Set: 6 films that contain cobalt. Quantities: surface energy and mean nearest-neighbour distance. Source: PET-OMat-S calculations in UPET.

| crystal | crystal structure | film | surface energy (J/m²) | mean nearest-neighbour distance (Å) |
|---|---|---|---|---|
| Co2C(001) | Pnnm | 4.2 Å | 2.5 | 1.842 |
| FeCo(11-20) | WC type | 3.6 Å | 2.4 | 2.391 |
| LaCo2Ge2(100) | I4/mmm | 6.0 Å | 1.4 | 2.458 |
| CoPt(10-10) | R-3m | 5.5 Å | 2.1 | 2.501 |
| CoNiCuIr(110) | Pmm2 | 8.5 Å | 1.9 | 2.518 |
| CoNiPt2(110) | Pmmm | 8.7 Å | 1.7 | 2.598 |

- In most cases, where the mean nearest-neighbour distance is larger, the surface energy is lower.
- CoNiCuIr(110) goes against this. Its mean nearest-neighbour distance is larger than that of LaCo2Ge2(100) (2.518 Å against 2.458 Å). Yet its surface energy is higher (1.9 J/m² against 1.4 J/m²).
- Of all entries, CoNiPt2(110) shows the largest mean nearest-neighbour distance, 2.598 Å. At the other end is Co2C(001), with 1.842 Å.